**Longitudinal speed of sound, mean nearest-neighbour distance and formation energy for a set of crystals that contain tin**

The table below lists the longitudinal speed of sound, mean nearest-neighbour distance and formation energy of 11 crystals that contain tin, all calculated with MACE-MPA-0 in MACE 0.3.16.

```
crystal              longitudinal speed of sound (km/s)  mean nearest-neighbour distance (Å)  formation energy (eV/atom)
SnPbBi2O6 (R-3)                                   3.653                               2.2032                      -1.431
SnS2 (I-42d)                                      2.467                               2.4275                      -0.321
Li2GeSnN2O2 (Pc)                                  5.472                               1.8821                      -1.122
SiGe2SnO8 (Imm2)                                  8.009                               1.8675                      -1.981
HfGe2SnO6 (P4/m)                                  6.039                               2.1365                      -1.873
Ge3SnTeSe3 (P4/mmm)                               3.978                               2.9202                      -0.190
Si2Ge3Sn (I-4m2)                                  4.717                               2.4631                       0.070
Co6SiGeSn (P-6)                                   5.071                               2.3163                      -0.071
Li4SnO4 (P-1)                                     5.992                               1.9775                      -1.940
Cu2HgSnSe2S2 (Fmm2)                               3.644                               2.4127                      -0.291
CuPdSnBi (P3m1)                                   3.247                               2.6987                      -0.190
```

At one end of the range lies SiGe2SnO8, with a longitudinal speed of sound of 8.009 km/s. At the other lies SnS2, with 2.467 km/s. On the whole, a larger mean nearest-neighbour distance goes with a lower longitudinal speed of sound in this table. Compared with SnS2, Ge3SnTeSe3 has the larger mean nearest-neighbour distance (2.9202 Å against 2.4275 Å). Even so, its longitudinal speed of sound is higher: 3.978 km/s against 2.467 km/s. Close in mean nearest-neighbour distance (2.4275 Å and 2.4631 Å), the crystals SnS2 and Si2Ge3Sn are far apart in longitudinal speed of sound, at 2.467 km/s and 4.717 km/s. Taken on their own, the 5 crystals that contain oxygen give a mean longitudinal speed of sound of 5.833 km/s, against 3.854 km/s for the rest.